# Calculated mean nearest-neighbour distance and band gap of crystals that contain phosphorus

For 14 crystals that contain phosphorus, mean nearest-neighbour distance and band gap were calculated with PBE+D3, using Quantum ESPRESSO.

| crystal | mean nearest-neighbour distance (Å) | band gap (eV) |
|---|---|---|
| AlInP2 (P3m1) | 2.4336 | 1.36 |
| Na2AuP (Cmcm) | 2.6474 | 0.30 |
| AlB3P4 (Pmm2) | 1.9171 | 0.32 |
| Ca3PN (Pm-3m) | 2.5319 | 0.77 |
| NaZnP (P4/nmm) | 2.6171 | 0.99 |
| Zn3P2 (Pn-3m) | 2.4364 | 0.00 |
| RbCaInP2 (P-4m2) | 2.8655 | 0.86 |
| AlInP2 (R3m) | 2.4142 | 1.38 |
| GaIn2P3 (Imm2) | 2.4350 | 0.78 |
| BiPO4 (Cmcm) | 1.6974 | 3.81 |
| CaCd2P2 (P-3m1) | 2.6809 | 0.93 |
| AlP (zinc blende) | 2.3716 | 1.59 |
| Ca3PCl3 (Pm-3m) | 2.8293 | 1.79 |
| AlSbP2 (R3m) | 2.4277 | 0.00 |

Between the band gap and the mean nearest-neighbour distance of these crystals no clear connection appears.